**Computed values for crystals with the zinc-blende structure: elastic constant C44, estimated Vickers hardness and band gap**

The following data cover 8 crystals with the zinc-blende structure. Their elastic constant C44, estimated Vickers hardness and band gap were calculated with r2SCAN+rVV10, using VASP.

\begin{tabular}{lrrr}
\hline
crystal & C44 (GPa) & estimated Vickers hardness (GPa) & band gap (eV) \\
\hline
GaSb & 38.80 & 4.7 & 0.478 \\
AlSb & 40.95 & 4.8 & 1.429 \\
InP & 45.79 & 5.1 & 1.069 \\
InN & 82.68 & 8.0 & 0.000 \\
SnC & 125.78 & 14.0 & 0.996 \\
GaN & 135.38 & 14.8 & 2.129 \\
BP & 200.10 & 26.5 & 1.403 \\
SiC & 263.67 & 30.8 & 1.688 \\
\hline
\end{tabular}

At 263.67 GPa, the elastic constant C44 of SiC is the highest in the table. The elastic constant C44 of GaSb, at 38.80 GPa, is the lowest. Arranged by elastic constant C44 or by estimated Vickers hardness, the crystals come out in an identical sequence.